**Status of the energy above the bulk and work function calculations for sheets that contain iron**

This report covers 8 sheets that contain iron. For each of them I calculated the energy above the bulk and work function with rVV10 in the unnamed code, and the table gives the values.

| crystal | form | energy above the bulk (J/m²) | work function (eV) |
|---|---|---|---|
| MnFeH4O4 | single layer | 0.60 | 2.019 |
| MnFeP2Te6 | single layer | 0.44 | 4.670 |
| FeS | single layer | 0.47 | 4.949 |
| FeI2 | single layer | 0.30 | 5.169 |
| TiFeI6 | 2 layers | 0.34 | 5.322 |
| FeBr2 | 2 layers | 0.30 | 5.445 |
| MnFeCl4 | single layer | 0.26 | 5.821 |
| FeClO | single layer | 0.30 | 6.559 |

The energy above the bulk ranges from 0.26 J/m² for MnFeCl4 to 0.60 J/m² for MnFeH4O4. I see a general tendency for a larger work function to go with a lower energy above the bulk. The trend fails for FeS and MnFeP2Te6. FeS leads in work function, 4.949 eV to 4.670 eV, and yet its energy above the bulk of 0.47 J/m² is higher than the 0.44 J/m² of MnFeP2Te6.